### Volume per atom, effective electron mass and band gap across crystals of space group R-3m that contain oxygen

Listed here are 13 crystals of space group R-3m that contain oxygen, each with its volume per atom, effective electron mass and band gap as calculated in SIESTA 5.4.2 at the PBEsol level.

```
crystal     volume per atom (Å³)  electron mass (mₑ)  band gap (eV)
CuBiO2                     17.41               0.376           0.38
NaRhO2                     10.77               0.843           1.17
YOF                        12.96               1.305           4.96
Zr4HfO10                   10.87               0.796           3.27
AlAgO2                     10.41               0.305           0.93
Mg3ZnGe2O8                 10.31               0.281           2.17
LiLaO2                     17.80               0.536           3.07
LiGaO2                      9.01               0.387           3.81
ScAgO2                     13.59               0.573           2.10
Mg2GaIn3O8                 12.51               0.239           1.82
CuScO2                     12.60               0.669           2.29
RbLaO2                     19.20               0.647           3.33
Zr3HfO8                    10.87               0.805           3.31
```

The volume per atom ranges from 9.01 Å³ for LiGaO2 up to 19.20 Å³ for RbLaO2. The effective electron mass does not follow the volume per atom in any recognisable pattern across this set.